Band gap, effective hole mass and effective electron mass of crystals with the wurtzite structure

For 15 crystals with the wurtzite structure we have calculated the band gap, effective hole mass and effective electron mass with WC, using FLEUR, and the results are collected in the following table. Before these calculations were made, the structures were relaxed with PBEsol, a different method. The mean atomic mass in the table is not a result of the calculations. It follows directly from the formula.

<table>
<tr><th>crystal</th><th>band gap (eV)</th><th>hole mass (mₑ)</th><th>electron mass (mₑ)</th><th>mean atomic mass (u)</th></tr>
<tr><td>BN</td><td>5.0</td><td>0.707</td><td>0.411</td><td>12.41</td></tr>
<tr><td>SiC</td><td>2.2</td><td>0.722</td><td>0.354</td><td>20.05</td></tr>
<tr><td>MgO</td><td>3.4</td><td>0.965</td><td>0.340</td><td>20.15</td></tr>
<tr><td>AlN</td><td>4.1</td><td>0.659</td><td>0.300</td><td>20.49</td></tr>
<tr><td>BeS</td><td>3.5</td><td>0.580</td><td>0.414</td><td>20.54</td></tr>
<tr><td>BP</td><td>0.9</td><td>0.365</td><td>0.342</td><td>20.89</td></tr>
<tr><td>MgS</td><td>3.3</td><td>0.680</td><td>0.254</td><td>28.18</td></tr>
<tr><td>ZnO</td><td>0.7</td><td>0.403</td><td>0.132</td><td>40.69</td></tr>
<tr><td>GeC</td><td>2.3</td><td>0.461</td><td>0.334</td><td>42.32</td></tr>
<tr><td>LiBr</td><td>4.8</td><td>1.051</td><td>0.395</td><td>43.42</td></tr>
<tr><td>ZnS</td><td>2.1</td><td>0.423</td><td>0.171</td><td>48.72</td></tr>
<tr><td>MgSe</td><td>2.5</td><td>0.522</td><td>0.186</td><td>51.64</td></tr>
<tr><td>CdS</td><td>1.1</td><td>0.322</td><td>0.117</td><td>72.23</td></tr>
<tr><td>MgTe</td><td>2.4</td><td>0.444</td><td>0.166</td><td>75.95</td></tr>
<tr><td>CdSe</td><td>0.5</td><td>0.159</td><td>0.051</td><td>95.69</td></tr>
</table>

Of all the crystals in the table, LiBr has the largest effective hole mass, 1.051 mₑ, and CdSe the smallest, 0.159 mₑ. The effective hole mass tends to follow the band gap. Crystals whose band gap is larger mostly show a larger effective hole mass, though not in every case.

One departure from the rule is found in BeS, whose band gap of 3.5 eV is larger than the 2.2 eV of SiC, while its effective hole mass of 0.580 mₑ is smaller than the 0.722 mₑ of SiC. Consider the series MgO 0.965 mₑ, MgS 0.680 mₑ, MgSe 0.522 mₑ, MgTe 0.444 mₑ. One element is replaced by the next one down its group, and each time the effective hole mass decreases.